**Table of electron affinity, band gap and ionisation energy for sheets that contain oxygen**

We calculated the electron affinity, band gap and ionisation energy of 8 sheets that contain oxygen with PBE0@PBE, using GPAW, and collected the results in the table below. The geometries come from an earlier relaxation with r2SCAN.

| crystal | electron affinity (eV) | band gap (eV) | ionisation energy (eV) |
|---|---|---|---|
| HfGeO3 | 2.08 | 4.78 | 6.861 |
| ZnMoTeO6 | 3.89 | 5.19 | 9.075 |
| BiSbBr2O2 | 4.35 | 3.35 | 7.700 |
| CdMoSeO6 | 4.25 | 5.79 | 10.043 |
| HfSnO3 | 1.12 | 5.44 | 6.569 |
| SbBrO | 4.40 | 3.29 | 7.681 |
| CdMoTeO6 | 3.89 | 5.37 | 9.259 |
| BiBrO | 4.27 | 4.05 | 8.325 |

Crystals with a larger band gap tend to have a smaller electron affinity, though not in every case. One exception is CdMoSeO6 compared with HfGeO3: CdMoSeO6 has the larger band gap of the two (5.79 eV against 4.78 eV), yet its electron affinity is larger (4.25 eV against 2.08 eV). For HfSnO3 the band gap is 5.44 eV and for CdMoTeO6 it is 5.37 eV, which is nearly the same. The electron affinities differ clearly, though, at 1.12 eV and 3.89 eV. Among the 3 crystals that contain bromine, the mean electron affinity comes to 4.34 eV. The other crystals reach a mean of 3.05 eV. For the electron affinity, the range runs from 1.12 eV for HfSnO3 up to 4.40 eV for SbBrO.